**Crystals that contain nitrogen: minimum direct gaps**

For 9 crystals that contain nitrogen, I calculated the minimum direct gaps with PBE, using SIESTA. The values are collected below. The crystal structures had been relaxed with r2SCAN before these calculations. The mean atomic mass is not a result of the calculations. It follows directly from the formula.

| crystal | structure | mean atomic mass (u) | minimum direct gap (eV) |
|---|---|---|---|
| Si3N4 | Fd-3m | 20.0 | 3.4 |
| Si5GeN8 | R-3m | 23.2 | 2.4 |
| Al7InN8 | Cmmm | 26.0 | 3.7 |
| Si3Ge3N8 | C2 | 29.6 | 3.1 |
| Sc3GaN4 | P4/mmm | 32.6 | 0.2 |
| AlGa2PN2 | I-4m2 | 37.6 | 0.5 |
| YSc2GaN4 | I4/mmm | 38.1 | 0.5 |
| Ge3N4 | I-43d | 39.1 | 1.9 |
| Ga7InN8 | Cmmm | 44.7 | 0.4 |

As a rule, though not without exceptions, a higher mean atomic mass goes together with a smaller minimum direct gap in this table. Compare Ge3N4 with Sc3GaN4. The mean atomic mass is 39.1 u for Ge3N4 and 32.6 u for Sc3GaN4, so it is higher for Ge3N4, yet the minimum direct gap of Ge3N4, 1.9 eV, is larger than the 0.2 eV of Sc3GaN4. The largest minimum direct gap in the table belongs to Al7InN8 (3.7 eV), and the smallest to Sc3GaN4 (0.2 eV). For the 4 crystals that contain gallium, the minimum direct gap averages 0.4 eV. The remaining crystals average 2.9 eV.